Calculated elastic constant C33 and minimum direct gap for crystals of three elements

The elastic constant C33 and minimum direct gap of 14 crystals of three elements are tabulated below. I obtained them from calculations with r2SCAN+D3(BJ)-ATM, carried out in the unnamed code. The mean atomic mass in the table is not a calculated result. It follows directly from the chemical formula.

| crystal | C33 (GPa) | minimum direct gap (eV) | mean atomic mass (u) |
|---|---|---|---|
| Ga3Sb2P (I-4m2) | 103 | 0.508 | 80.61 |
| ScInO3 (R3c) | 246 | 3.546 | 41.55 |
| ZnCdSe2 (P-4m2) | 80 | 1.339 | 83.93 |
| Ge3Sn3N8 (R-3m) | 467 | 1.000 | 49.01 |
| ZrSiO4 (P-42_1m) | 580 | 3.248 | 30.55 |
| WSeS (P-6m2) | 44 | 0.955 | 98.29 |
| SnSiO4 (P-42_1m) | 600 | 2.961 | 35.13 |
| Zn2SeS (P-4m2) | 100 | 2.212 | 60.45 |
| Au2BrF (I4_1md) | 57 | 1.149 | 123.21 |
| Ga3Sb2As (I-4m2) | 97 | 0.370 | 87.94 |
| MoSeS (P-6m2) | 44 | 0.823 | 68.99 |
| Al2SbAs (P3m1) | 134 | 1.032 | 62.66 |
| K2PdC2 (P-3m1) | 269 | 1.624 | 41.73 |
| ZrTiS4 (P-3m1) | 37 | 0.670 | 44.56 |

Crystals with a higher elastic constant C33 tend to have a lower mean atomic mass, though not in every case. One exception is Ga3Sb2P: its elastic constant C33 is higher than that of ZrTiS4 (103 GPa against 37 GPa), yet its mean atomic mass is higher (80.61 u against 44.56 u). SnSiO4 has the highest elastic constant C33 in the table, at 600 GPa, and ZrTiS4 the lowest elastic constant C33, at 37 GPa.